## Calculated lattice parameter a, minimum optical phonon frequency, density and maximum zone-centre phonon frequency without LO shift of crystals with the Heusler structure

The table holds lattice parameter a, minimum optical phonon frequency, density and maximum zone-centre phonon frequency without LO shift for 10 crystals with the Heusler structure. The values come from PET-OMAD-S calculations run in UPET 0.3.1.

| crystal | a (Å) | min. optical phonon at Γ (cm⁻¹) | density (g/cm³) | max. phonon at Γ, no LO shift (cm⁻¹) |
|---|---|---|---|---|
| ZrInAu2 | 6.71 | 82.6 | 13.2 | 137 |
| ZnPd2Bi | 6.51 | 79.2 | 11.8 | 123 |
| MgScAu2 | 6.60 | 63.8 | 10.7 | 251 |
| LiGa2Pt | 6.08 | 137.7 | 10.1 | 344 |
| AlGaCo2 | 5.66 | 225.4 | 7.9 | 335 |
| SrCaHg2 | 7.65 | 49.6 | 7.9 | 149 |
| MgNi2Sn | 6.09 | 120.1 | 7.6 | 288 |
| LiSc2Pt | 6.51 | 150.5 | 7.0 | 392 |
| TiAlCu2 | 5.96 | 132.2 | 6.3 | 282 |
| Li2MgTl | 6.67 | 132.2 | 5.4 | 317 |

The tendency is clear but not strict: a higher maximum zone-centre phonon frequency without LO shift usually means a higher minimum optical phonon frequency. An exception: MgScAu2, with maximum zone-centre phonon frequency without LO shift 251 cm⁻¹, has a minimum optical phonon frequency of 63.8 cm⁻¹, while ZrInAu2, with maximum zone-centre phonon frequency without LO shift 137 cm⁻¹, has 82.6 cm⁻¹. So MgScAu2 has the higher maximum zone-centre phonon frequency without LO shift, but its minimum optical phonon frequency is lower. One more exception: for SrCaHg2 the maximum zone-centre phonon frequency without LO shift is higher than for ZnPd2Bi, 149 cm⁻¹ compared with 123 cm⁻¹, but the minimum optical phonon frequency is lower, 49.6 cm⁻¹ compared with 79.2 cm⁻¹. For the 3 crystals that contain lithium, the mean maximum zone-centre phonon frequency without LO shift is 351 cm⁻¹, against 224 cm⁻¹ for the others.